Here we look at 7 crystals of space group C2/c. Their formation energy and effective hole mass, as listed below, are results of calculations with PBEsol, performed in VASP 6.6.1.

```
crystal   formation energy (eV/atom)  hole mass (mₑ)
CaGe2O5                      -2.2069           2.582
NaTiAgO3                     -1.9346           1.815
Pb2TeO5                      -1.2255           1.404
NaZnBO3                      -1.9539           1.381
InAuS3                       -0.2503           0.949
Sc2AlN3                      -1.7537           0.403
Au2GeO2                      -0.4301           0.338
```

Of the crystals in the table, CaGe2O5 has the largest effective hole mass, 2.582 mₑ, and Au2GeO2 has the smallest, 0.338 mₑ. There is a general tendency for the effective hole mass to be smaller where the formation energy is higher. The tendency does not hold for every pair. Compare NaTiAgO3 and NaZnBO3: NaTiAgO3 has the higher formation energy (-1.9346 eV/atom against -1.9539 eV/atom), while its effective hole mass is larger (1.815 mₑ against 1.381 mₑ).